Below are 9 point defects in crystals that contain hafnium. For each one, the table shows the outward shift of the neighbours, maximum shift of a host atom and density of states near the Fermi level that come out of our r2SCAN calculations in VASP.

| crystal | crystal structure | defect | mean outward shift of neighbours (Å) | max. shift of a host atom (Å) | DOS within 0.4 eV of the Fermi level (states/eV per atom) |
|---|---|---|---|---|---|
| HfMoN2 | P-6m2 | Mo-on-Hf antisite, cell of 32 atoms | 0.05 | 0.3 | 0.459 |
| Hf2GaSb3 | P-4m2 | Sb-on-Hf antisite, cell of 24 atoms | 0.11 | 0.2 | 0.378 |
| Hf2Pd | I4/mmm | Hf vacancy, cell of 26 atoms | 0.02 | 0.2 | 0.783 |
| Hf2Mo2C3 | R3m | Mo vacancy (6-fold site), cell of 27 atoms | 0.06 | 0.1 | 0.449 |
| SrHfB2C2 | P-3m1 | Hf vacancy, cell of 23 atoms | −0.05 | 0.1 | 0.181 |
| HfTiC2 | P4/mmm | Ti-on-Hf antisite, cell of 32 atoms | −0.04 | 0.0 | 0.134 |
| Hf4CN3 | Pm-3m | N-on-C antisite, cell of 32 atoms | 0.03 | 0.0 | 0.273 |
| HfTaNbC3 | P3m1 | Hf-on-Nb antisite, cell of 24 atoms | 0.02 | 0.0 | 0.262 |
| Zr2Hf2C3N | R3m | C-on-N antisite, cell of 32 atoms | −0.01 | 0.0 | 0.135 |

If we scan the density of states near the Fermi level column, the Hf vacancy in Hf2Pd comes out on top and the Ti-on-Hf antisite in HfTiC2 ends up at the bottom. If we compare any two crystals, the one with the higher density of states near the Fermi level most often has the larger maximum shift of a host atom as well. One exception shows up with the N-on-C antisite in Hf4CN3 and the Hf vacancy in SrHfB2C2: the N-on-C antisite in Hf4CN3 has the higher density of states near the Fermi level (0.273 states/eV per atom against 0.181 states/eV per atom), and still its maximum shift of a host atom is smaller, 0.0 Å against 0.1 Å.